**Formation energy and bulk modulus across crystals that contain iron**

The values below are calculated with PET-OMat-S in UPET 0.3.1 and cover the formation energy and bulk modulus of 10 crystals that contain iron. The mean atomic mass is fixed by the formula and needs no calculation.

```
crystal             formation energy (eV/atom)  bulk modulus (GPa)  mean atomic mass (u)
Fe3GePb2 (P-6m2)                        0.2154                  69                109.09
Fe2PdPt (P4mm)                         -0.0996                 167                103.30
FeNi2Pt (R-3m)                         -0.0270                 199                 92.08
FeCoNiCu (Pmm2)                         0.0621                 165                 59.25
Mn3FeCo12 (P4/mmm)                      0.0413                 150                 57.99
Fe4Co5Ni (P4/mmm)                      -0.0220                 178                 57.67
Fe7Co (Cmmm)                           -0.0046                 136                 56.23
Fe2WB4 (Immm)                          -0.3383                 294                 48.40
Al3Fe2Ni3 (Amm2)                       -0.4505                 166                 46.09
Fe3CoB4 (C222)                         -0.3610                 256                 33.71
```

The bulk modulus ranges from 69 GPa for Fe3GePb2 to 294 GPa for Fe2WB4. The formation energy and the bulk modulus run in opposite directions, with a higher formation energy generally going with a lower bulk modulus. Compared with Al3Fe2Ni3, FeNi2Pt has a higher formation energy (-0.0270 eV/atom against -0.4505 eV/atom) but a higher bulk modulus (199 GPa against 166 GPa), contrary to the trend.